The table lists 9 crystals with the Heusler structure with their lattice parameters a, calculated with LAK in VASP 6.6.1. Only the mean atomic mass is taken from the formula. The other values are calculated.

```
crystal  mean atomic mass (u)  a (Å)
BaSrCd2                 112.4  8.512
TaAlFe2                  79.9  5.935
TiVRu2                   75.2  6.130
LiMg2Tl                  65.0  6.974
Ti2CuMo                  63.8  6.298
NbAlCo2                  59.4  6.024
NbAlFe2                  57.9  5.946
LiAl2Pd                  41.8  6.107
LiMg2Zn                  30.2  6.620
```

The mean atomic mass does not follow the lattice parameter a in any clear way here.